## Mean nearest-neighbour distance, bulk modulus and density of crystals of space group Imm2

We look at the mean nearest-neighbour distance, bulk modulus and density of 10 crystals of space group Imm2. The numbers are calculated, not measured. The method is PET-MAD-S 1.6, and the program is UPET. The mean atomic mass is not a calculated result. It follows directly from the formula.

| crystal | mean nearest-neighbour distance (Å) | bulk modulus (GPa) | density (g/cm³) | mean atomic mass (u) |
|---|---|---|---|---|
| Ta2NbN3 | 2.2117 | 271.8 | 12.8 | 82.80 |
| CuAuSn2 | 2.6496 | 81.7 | 9.9 | 124.48 |
| Au2SnS3 | 2.4106 | 53.8 | 7.1 | 101.47 |
| Zr3Sn3N8 | 2.1160 | 199.8 | 6.6 | 52.99 |
| Zn2HgSeS2 | 2.4049 | 64.0 | 5.8 | 79.07 |
| Zn4CdTe4S | 2.5476 | 48.5 | 5.5 | 91.64 |
| Zn3Be2Te4Se | 2.5054 | 52.7 | 5.4 | 80.35 |
| AlGaInAs3 | 2.4937 | 63.0 | 4.9 | 72.72 |
| B3SbP2 | 2.0042 | 148.1 | 4.4 | 36.02 |
| CaSi6N8 | 1.7600 | 136.8 | 3.0 | 21.38 |

Look at the bulk modulus and the mean nearest-neighbour distance side by side. Where the bulk modulus is higher, the mean nearest-neighbour distance is mostly smaller. Compare Ta2NbN3 with CaSi6N8. The bulk modulus of Ta2NbN3 is higher, 271.8 GPa against 136.8 GPa. But the mean nearest-neighbour distance of Ta2NbN3 is larger, 2.2117 Å against 1.7600 Å. CuAuSn2 and Au2SnS3 give another counterexample. Here CuAuSn2 has a higher bulk modulus than Au2SnS3, at 81.7 GPa versus 53.8 GPa. But the mean nearest-neighbour distance of CuAuSn2 is larger, at 2.6496 Å versus 2.4106 Å. Consider the 3 crystals that contain nitrogen. Their bulk modulus averages 202.8 GPa. For all other crystals, the average is 73.1 GPa.